**Computed values for point defects in crystals that contain nickel: outward shift of the neighbours, maximum gap near the Fermi level and defect formation energy**

Here we turn to 8 point defects in crystals that contain nickel, whose outward shift of the neighbours, maximum gap near the Fermi level and defect formation energy were calculated with r2SCAN+rVV10. All calculations were made in the unnamed plane-wave code, and the table below sets out the results.

```json
[
  {"crystal": "NiWO4", "crystal structure": "P2/c", "defect": "W-on-Ni antisite, cell of 24 atoms", "mean outward shift of neighbours (Å)": -0.015, "max. gap near the Fermi level (eV)": 1.071, "defect formation energy (eV)": 1.26},
  {"crystal": "Mg6NiO8", "crystal structure": "Fm-3m", "defect": "Mg vacancy, cell of 29 atoms", "mean outward shift of neighbours (Å)": 0.077, "max. gap near the Fermi level (eV)": 1.417, "defect formation energy (eV)": 9.32},
  {"crystal": "KNiF3", "crystal structure": "cubic perovskite", "defect": "K vacancy, cell of 39 atoms", "mean outward shift of neighbours (Å)": 0.067, "max. gap near the Fermi level (eV)": 3.036, "defect formation energy (eV)": 5.51},
  {"crystal": "Rb4Ni3Pd3S8", "crystal structure": "C2", "defect": "Ni-on-Pd antisite (site 3 of 3), cell of 36 atoms", "mean outward shift of neighbours (Å)": -0.133, "max. gap near the Fermi level (eV)": 1.124, "defect formation energy (eV)": -0.09},
  {"crystal": "NiO2", "crystal structure": "P-3m1", "defect": "Ni vacancy, cell of 26 atoms", "mean outward shift of neighbours (Å)": 0.081, "max. gap near the Fermi level (eV)": 0.283, "defect formation energy (eV)": 7.54},
  {"crystal": "ScNiSb", "crystal structure": "half-Heusler", "defect": "Sb-on-Sc antisite, cell of 48 atoms", "mean outward shift of neighbours (Å)": -0.009, "max. gap near the Fermi level (eV)": 0.337, "defect formation energy (eV)": 3.65},
  {"crystal": "Zr3Ni3Sb4", "crystal structure": "I-43d", "defect": "Ni vacancy, cell of 39 atoms", "mean outward shift of neighbours (Å)": -0.055, "max. gap near the Fermi level (eV)": 0.261, "defect formation energy (eV)": 1.23},
  {"crystal": "MnNiHO3", "crystal structure": "Cmc2_1", "defect": "Mn vacancy, cell of 23 atoms", "mean outward shift of neighbours (Å)": 0.127, "max. gap near the Fermi level (eV)": 0.591, "defect formation energy (eV)": 6.29}
]
```

Crystals with a higher defect formation energy tend to have a larger outward shift of the neighbours as well, though the rule is not without exceptions. Exceptions exist, and the Mg vacancy in Mg6NiO8 and the Mn vacancy in MnNiHO3 provide one. Although the Mg vacancy in Mg6NiO8 has the higher defect formation energy of the two, 9.32 eV against 6.29 eV, its outward shift of the neighbours of 0.077 Å is smaller than that of the Mn vacancy in MnNiHO3, 0.127 Å.

Of all the crystals in the table, the Mn vacancy in MnNiHO3 has the largest outward shift of the neighbours, 0.127 Å, and the Ni-on-Pd antisite in Rb4Ni3Pd3S8 the smallest, -0.133 Å. It is useful to split the table. The 4 crystals that contain oxygen average 0.068 Å in outward shift of the neighbours, while the others average -0.033 Å. All defects considered here are neutral. Their energies refer to exchange of atoms with the pure elements.